**Work function and surface energy of films with (100) faces**

Here the work function and surface energy of 16 films with (100) faces are shown. Each value was calculated in VASP, with PBEsol as the method.

```
crystal          crystal structure    film  work function (eV)  surface energy (J/m²)
BiAs(100)                     C2/m   3.6 Å                 4.7                  0.273
Sn2TeSe(100)                  C2/m  21.3 Å                 4.0                  0.371
SnPb(100)                     Pmma   9.5 Å                 4.1                  0.460
CaGa(100)                     Cmcm   5.9 Å                 3.0                  0.767
RhTe2(100)                    Pnnm  13.5 Å                 4.7                  1.030
NaPd3(100)                  I4/mmm   5.9 Å                 4.0                  1.037
NbAs2(100)                    C2/m   4.1 Å                 5.1                  1.262
Pt4SiGe(100)                  C2/m   6.6 Å                 5.1                  1.327
TiNiSi2(100)                  Pmmn   9.6 Å                 4.6                  1.517
LaCu2Si2(100)               I4/mmm   6.2 Å                 3.9                  1.652
NiPdGe(100)                 P4/nmm   5.4 Å                 4.7                  1.770
Ti3Nb(100)                  I4/mmm   3.9 Å                 4.2                  1.795
LaMnRuSi2(100)               I-4m2   6.1 Å                 3.9                  2.000
HfTiCu2Ge2(100)               I4mm   3.7 Å                 4.2                  2.147
Ti5C2N3(100)                  C2/m   6.7 Å                 3.3                  2.147
YSc2In2N5(100)                C2/m  14.0 Å                 5.1                  2.284
```

If the surface energy and the work function of the crystals are compared, no clear pattern is found. The table can be split into the 4 crystals that contain titanium and the rest. The mean surface energy is 1.901 J/m² for the first group and 1.186 J/m² for the second.